# Films with (010) faces that contain selenium: calculated band gap and ionisation energy

Listed below are 11 films with (010) faces that contain selenium with their band gap and ionisation energy, all calculated with PBE using GPAW 26.7.0 with local orbitals.

```
crystal,crystal structure,film,band gap (eV),ionisation energy (eV)
AlAgSeS(010),Cc,12.5 Å,1.674,5.727
Ga4Se5S(010),–,"12 Å, S at the surface",1.265,5.283
Ga2Se3(010),–,"12 Å, Se at the surface",1.269,5.182
In2Sb2Te5Se(010),Cm,4.3 Å,1.621,5.013
Ga4TeSe5(010),–,"12 Å, Te at the surface",1.130,4.946
Ge3TeSeS(010),Cm,8.0 Å,0.824,4.839
TlAgSe(010),Pnma,9.4 Å,1.288,4.821
InSb3Te4Se2(010),Cm,4.2 Å,1.369,4.796
Nb2Se3(010),P2_1/m,5.2 Å,0.294,4.754
TaNbSe3(010),P2_1/m,5.2 Å,0.391,4.703
BiSb3Te5Se(010),Cm,6.4 Å,0.201,4.558
```

The largest band gap in the table belongs to AlAgSeS(010), at 1.674 eV, and the smallest to BiSb3Te5Se(010), at 0.201 eV. Most crystals with a higher ionisation energy also show a larger band gap. Compared with InSb3Te4Se2(010), Ga4Se5S(010) goes against the tendency. Its ionisation energy is higher (5.283 eV against 4.796 eV), but its band gap is smaller (1.265 eV against 1.369 eV). A similar exception appears for Ga4TeSe5(010) relative to TlAgSe(010). Its ionisation energy is higher (4.946 eV against 4.821 eV), while its band gap is smaller (1.130 eV against 1.288 eV). The ionisation energy is almost equal for InSb3Te4Se2(010) and Nb2Se3(010), at 4.796 eV and 4.754 eV. Their band gaps differ clearly, at 1.369 eV and 0.294 eV.